Minimum direct gaps for a set of crystals of space group R3 that contain oxygen

The following table contains calculated values of the minimum direct gaps for 11 crystals of space group R3 that contain oxygen. The calculations were carried out in FLEUR with LDA (VWN). All calculations were performed on structures previously relaxed with PBEsol. Unlike the other columns, the mean atomic mass was not calculated but derived from the formula.

| crystal | minimum direct gap (eV) | mean atomic mass (u) |
|---|---|---|
| YGa2InO6 | 2.6 | 43.92 |
| LaAlGa2O6 | 3.2 | 40.13 |
| Hf2ZnCdO6 | 3.5 | 63.08 |
| Na2HfMoO6 | 1.8 | 41.64 |
| LaYScAlO6 | 4.5 | 39.57 |
| ScGa2InO6 | 3.0 | 39.52 |
| ZnCdGe2O6 | 2.0 | 41.90 |
| AlIn3O6 | 1.8 | 46.74 |
| Na2TiMoO6 | 2.0 | 28.58 |
| ZnCdSn2O6 | 1.3 | 51.12 |
| In3BiO6 | 2.3 | 64.94 |

- In this set, the minimum direct gap is largest for LaYScAlO6 and smallest for ZnCdSn2O6, with values of 4.5 eV and 1.3 eV.
- No clear relation between the mean atomic mass and the minimum direct gap is seen in this table.
- LaYScAlO6 and ScGa2InO6 have nearly the same mean atomic mass (39.57 u and 39.52 u), but clearly different values of the minimum direct gap (4.5 eV and 3.0 eV).